The following table gives calculated mean nearest-neighbour distance, density of states near the Fermi level and density for 6 crystals of space group Fm-3m. The calculations used r2SCAN and were carried out in VASP.

\begin{tabular}{lrrr}
\hline
crystal & mean nearest-neighbour distance (Å) & DOS within 0.2 eV of the Fermi level (states/eV per atom) & density (g/cm³) \\
\hline
Sr2OsGeO6 & 2.0693 & 0.3 & 7.51 \\
KLaTa2O6 & 2.1793 & 0.3 & 8.10 \\
BaBiO3 & 2.3299 & 0.1 & 7.81 \\
CaLaNi2S6 & 2.4539 & 0.6 & 4.36 \\
Ni7W & 2.5061 & 0.9 & 11.09 \\
V3W & 2.6252 & 1.3 & 10.03 \\
\hline
\end{tabular}

Of the crystals listed, V3W has the highest density of states near the Fermi level (1.3 states/eV per atom) and BaBiO3 has the lowest density of states near the Fermi level (0.1 states/eV per atom). The table shows a positive tendency between density of states near the Fermi level and mean nearest-neighbour distance. A higher density of states near the Fermi level mostly comes with a larger mean nearest-neighbour distance. Sr2OsGeO6 and BaBiO3 go against this tendency. The density of states near the Fermi level of Sr2OsGeO6 (0.3 states/eV per atom) is higher than that of BaBiO3 (0.1 states/eV per atom), yet its mean nearest-neighbour distance (2.0693 Å) is smaller than the mean nearest-neighbour distance of BaBiO3 (2.3299 Å). The mean density of states near the Fermi level is 0.2 states/eV per atom among the 3 crystals that contain oxygen and 0.9 states/eV per atom among those that do not.